# Table of density of states near the Fermi level and maximum atomic spin moment for point defects in crystals that contain cobalt

This page collects the density of states near the Fermi level and maximum atomic spin moment of 11 point defects in crystals that contain cobalt, as calculated with optB88-vdW in SIESTA 5.4.2. For the structures, we used geometries relaxed with PBEsol.

| crystal | crystal structure | defect | DOS within 0.4 eV of the Fermi level (states/eV per atom) | max. spin moment of an atom (μB) |
|---|---|---|---|---|
| Co7Ir3 | P3m1 | 4.76% Ni | 1.159 | 1.612 |
| Fe3Co2Ni | P4/mmm | Co-on-Ni antisite, cell of 24 atoms | 1.006 | 2.739 |
| Co3Cu3Pt2 | P-4m2 | 12.5% Ag | 1.006 | 1.679 |
| Co | hcp | 6.25% Pt | 1.001 | 1.591 |
| Fe2Co3Ni3 | P-4m2 | 8.33% Li | 0.901 | 2.622 |
| CoCu2Pt3 | P3m1 | 8.33% Ir | 0.774 | 1.808 |
| CdCoAs | P4/nmm | As vacancy, cell of 23 atoms | 0.733 | 0.572 |
| Al2CoNi | P2/m | Pd-doped, cell of 32 atoms | 0.731 | 0.536 |
| AlCo | CsCl type | Mo-doped, cell of 32 atoms | 0.668 | 0.124 |
| Al4Co3Ir | P4/mmm | 16.7% Mn | 0.519 | 0.510 |
| Al2CoCu | P4/mmm | Cd-doped, cell of 32 atoms | 0.453 | 0.003 |

Broadly speaking, crystals whose maximum atomic spin moment is larger mostly have a higher density of states near the Fermi level too. One exception is Fe2Co3Ni3 with 8.33% Li against Co7Ir3 with 4.76% Ni: Fe2Co3Ni3 with 8.33% Li has the larger maximum atomic spin moment (2.622 μB against 1.612 μB), yet its density of states near the Fermi level is lower, at 0.901 states/eV per atom compared with 1.159 states/eV per atom. The same happens with CoCu2Pt3 with 8.33% Ir and Co with 6.25% Pt: CoCu2Pt3 with 8.33% Ir has the larger maximum atomic spin moment (1.808 μB vs 1.591 μB), while its density of states near the Fermi level (0.774 states/eV per atom) is lower than that of Co with 6.25% Pt (1.001 states/eV per atom). Of the crystals in the table, 4 contain aluminium. Their mean density of states near the Fermi level is 0.593 states/eV per atom, while that of the others is 0.940 states/eV per atom. The density of states near the Fermi level is highest for Co7Ir3 with 4.76% Ni and lowest for Cd-doped Al2CoCu, at 1.159 states/eV per atom and 0.453 states/eV per atom respectively.